Table of elastic constant C11, formation energy and bulk modulus for crystals of four elements

The table below lists the elastic constant C11, formation energy and bulk modulus of 14 crystals of four elements, which we calculate with SevenNet-0+D3(BJ) in SevenNet 0.13.0.

| crystal | C11 (GPa) | formation energy (eV/atom) | bulk modulus (GPa) |
|---|---|---|---|
| BaSrZr2O6 (Fm-3m) | 314.3 | -3.33 | 161 |
| Cs4TaBiF12 (P-3m1) | 25.0 | -2.94 | 13 |
| MgZnAl4O8 (F-43m) | 263.4 | -2.91 | 189 |
| Y2GaInO6 (P-6m2) | 224.6 | -2.74 | 156 |
| Ba2HfPbO6 (P4/mmm) | 258.7 | -2.67 | 131 |
| KLaSn2O6 (P4/mmm) | 252.9 | -2.26 | 142 |
| LaBiI2O2 (P4mm) | 86.1 | -2.12 | 32 |
| TaPbSbO6 (F-43m) | 379.5 | -1.95 | 187 |
| MgZnSn2O6 (R3) | 267.5 | -1.94 | 152 |
| Zn2SiSnO6 (R3) | 318.8 | -1.90 | 166 |
| LiSn2BiO6 (P4/mmm) | 289.8 | -1.51 | 159 |
| ZnBeCdTe3 (P3m1) | 63.8 | -0.31 | 47 |
| BiSbTe2Se (R3m) | 60.1 | -0.23 | 40 |
| SbAsTeSe2 (R3m) | 60.0 | -0.14 | 47 |

As a rule, where the elastic constant C11 is higher, the bulk modulus is higher too. The tendency does not hold for BaSrZr2O6 and MgZnAl4O8. With 314.3 GPa against 263.4 GPa, BaSrZr2O6 has the higher elastic constant C11, yet its bulk modulus (161 GPa) is lower than that of MgZnAl4O8 (189 GPa). LaBiI2O2 and SbAsTeSe2 likewise go against it. With 86.1 GPa, LaBiI2O2 has a higher elastic constant C11 than SbAsTeSe2 with 60.0 GPa, yet the bulk modulus of LaBiI2O2 (32 GPa) is lower than that of SbAsTeSe2 (47 GPa). TaPbSbO6 shows the highest elastic constant C11 in the table, at 379.5 GPa, while Cs4TaBiF12 has the lowest, at 25.0 GPa. On average, the elastic constant C11 comes to 265.6 GPa for the 10 crystals that contain oxygen and to 52.2 GPa for the rest.